### Computed densities of states near the Fermi level of crystals that contain aluminium

We computed densities of states near the Fermi level with WC in GPAW for 9 crystals that contain aluminium, and the table gives the results. The geometries come from an earlier relaxation with PBE. The mean atomic mass column is not a result of the calculations but follows from the formula.

```
crystal     structure  mean atomic mass (u)  DOS within 0.2 eV of the Fermi level (states/eV per atom)
AlCu2B2          Cmmm                  35.1                                                      0.295
Al2Cu          I4/mcm                  39.2                                                      0.347
TaNbAl6          C2/m                  54.5                                                      0.141
TiTaAl6          C2/m                  48.8                                                      0.320
Al2Ni2PtRu       P4mm                  77.9                                                      0.903
K2AlAuI6       P4/mmm                 106.4                                                      0.087
Nb6AlSb          Pm-3                  88.3                                                      1.387
AlGaSbP           R3m                  62.4                                                      0.041
Al5Cd            P2/m                  41.2                                                      0.382
```

There is no obvious pattern linking the density of states near the Fermi level to the mean atomic mass in these results. The density of states near the Fermi level runs from 0.041 states/eV per atom for AlGaSbP up to 1.387 states/eV per atom for Nb6AlSb.